### The defect formation energy and maximum shift of a host atom of point defects in crystals that contain sulfur

Each row of the table is one of 13 point defects in crystals that contain sulfur, with its defect formation energy and maximum shift of a host atom as obtained from PBE+D3(BJ) calculations in VASP 6.6.1.

```
crystal	crystal structure	defect	defect formation energy (eV)	max. shift of a host atom (Å)
In2SeS	R3m	In vacancy (next to 1 In and 3 Se), cell of 27 atoms	2.6	1.2
Ta3NbS8	Pmm2	N interstitial, cell of 25 atoms	1.2	0.7
TiMoSe2S2	P-6m2	O interstitial, cell of 25 atoms	-1.7	0.7
Al2SeS	P-6m2	Al-on-Se antisite, cell of 32 atoms	4.1	0.4
ZrSnS4	P-3m1	Zr interstitial, cell of 25 atoms	-2.4	0.4
TaMo3S8	Pmm2	O interstitial, cell of 25 atoms	0.0	0.3
Ta2PdS6	C2/m	Pd-on-Ta antisite, cell of 27 atoms	4.4	0.3
GaInS2	R3m	S vacancy (next to 3 Ga), cell of 27 atoms	3.2	0.2
Ga4Se3S	P3m1	Ga-on-S antisite, −2.4% biaxial strain in the (0001) plane, cell of 32 atoms	3.3	0.1
PtSnSe3S	P3m1	Sn-on-S antisite, cell of 24 atoms	1.3	0.1
W2SeS3	R3m	W vacancy (next to 6 S), cell of 23 atoms	6.4	0.1
Pt2Se3S	P3m1	Se vacancy (site 2 of 3), cell of 23 atoms	2.0	0.1
NbMoSe2S2	P-6m2	Mo-on-Nb antisite, cell of 24 atoms	0.5	0.0
```

Of the crystals in the table, the W vacancy in W2SeS3 has the highest defect formation energy, at 6.4 eV, and the Zr interstitial in ZrSnS4 has the lowest, at −2.4 eV. For these crystals, the maximum shift of a host atom does not follow the defect formation energy in any clear way. Among the crystals, 3 contain molybdenum. Their mean defect formation energy is −0.4 eV, compared with 2.6 eV for the remaining ones. All defects considered here are neutral. Their energies refer to atoms exchanged with the pure elements.